For 9 crystals of space group I4_1/amd that contain phosphorus, the band gap and lattice parameter a were calculated with PBEsol in VASP. The results follow.

| crystal | band gap (eV) | a (Å) |
|---|---|---|
| Fe2PO5 | 0.0 | 5.33 |
| BiPO4 | 4.5 | 7.11 |
| Sn2P | 0.0 | 5.49 |
| Fe2PSe5 | 0.0 | 6.65 |
| InPO4 | 3.1 | 6.71 |
| YPO4 | 6.0 | 6.88 |
| LaPO4 | 5.0 | 7.20 |
| P2Se | 0.0 | 6.39 |
| ScPO4 | 4.7 | 6.58 |

Down the group, the band gap does not change in one direction: ScPO4 4.7 eV, YPO4 6.0 eV, LaPO4 5.0 eV. The lattice parameter a and the band gap broadly increase together across the table. Compare InPO4 and ScPO4. The lattice parameter a is larger for InPO4 (6.71 Å) than for ScPO4 (6.58 Å), while the band gap is smaller for InPO4 (3.1 eV) than for ScPO4 (4.7 eV). Fe2PSe5 and ScPO4 have nearly the same lattice parameter a, 6.65 Å and 6.58 Å, but clearly different band gaps, 0.0 eV and 4.7 eV.